For this exercise, 11 crystals of three elements were calculated with PBE+D3(BJ) in the unnamed code, and the table gives their density and Poisson's ratio.

| crystal | structure | density (g/cm³) | Poisson's ratio |
|---|---|---|---|
| HfSeS | Cm | 6.9 | 0.206 |
| Ga2TeSe | P-6m2 | 5.3 | 0.232 |
| TaWS4 | Pmma | 7.5 | 0.236 |
| NbMoSe4 | Pmma | 6.9 | 0.247 |
| SiGeS4 | P-4m2 | 3.0 | 0.256 |
| CaMgCl4 | C2/m | 2.3 | 0.264 |
| Ca3MgCl8 | C2/m | 2.3 | 0.266 |
| Ta2W2O11 | R-3m | 6.3 | 0.287 |
| MgSn3O4 | Cm | 5.8 | 0.290 |
| TaBiS4 | Cm | 6.4 | 0.296 |
| GaAgO2 | P4/mmm | 6.7 | 0.400 |

Knowing the Poisson's ratio of a crystal here tells us little about its density.